# Computed density, formation energy and mean nearest-neighbour distance of crystals that contain vanadium

Below you will find density, formation energy and mean nearest-neighbour distance of 15 crystals that contain vanadium. The numbers come from PBEsol calculations run in VASP 6.6.1. Mean atomic mass is listed for reference only. It comes from the formula, not from the calculations.

| crystal | structure | mean atomic mass (u) | density (g/cm³) | formation energy (eV/atom) | mean nearest-neighbour distance (Å) |
|---|---|---|---|---|---|
| V4Au5 | I4/mmm | 132.1 | 14.307 | 0.01 | 2.61 |
| VW3 | Cmmm | 150.6 | 16.604 | −0.05 | 2.65 |
| V4Zn5 | I4/mmm | 59.0 | 7.306 | −0.06 | 2.53 |
| VBC | P-6m2 | 24.6 | 5.440 | −0.20 | 1.84 |
| Ta4V6GaSi | P-3m1 | 93.9 | 10.800 | −0.28 | 2.56 |
| VGaCo2 | Pm-3m | 59.6 | 8.564 | −0.29 | 2.44 |
| Nb2VMoS8 | Pm | 49.1 | 4.680 | −0.84 | 2.37 |
| Nb4VAlN6 | P3m1 | 44.5 | 7.508 | −1.19 | 2.11 |
| TaNb4VN6 | Amm2 | 57.3 | 9.403 | −1.32 | 2.15 |
| NbVIr2O8 | Pmmm | 54.7 | 8.473 | −1.72 | 1.96 |
| Na3LiV4O12 | C2 | 23.6 | 2.937 | −2.36 | 1.80 |
| NbVO5 | Cc | 32.0 | 4.758 | −2.54 | 1.78 |
| Ba2TaVO6 | P4/mmm | 60.3 | 7.667 | −2.94 | 2.15 |
| HfVO4 | Cm | 48.9 | 6.273 | −2.95 | 1.87 |
| BaSrZrVO6 | F-43m | 46.3 | 5.974 | −3.11 | 2.12 |

In most cases a higher mean atomic mass goes along with a larger mean nearest-neighbour distance. NbVIr2O8 and BaSrZrVO6 are a case where it does not hold. NbVIr2O8 has 54.7 u for mean atomic mass and BaSrZrVO6 has 46.3 u, yet the mean nearest-neighbour distance of NbVIr2O8 is smaller, at 1.96 Å against 2.12 Å. One caveat: not all of these crystals are known to be makeable, and calculations of this kind do not settle that. Some are paper-only.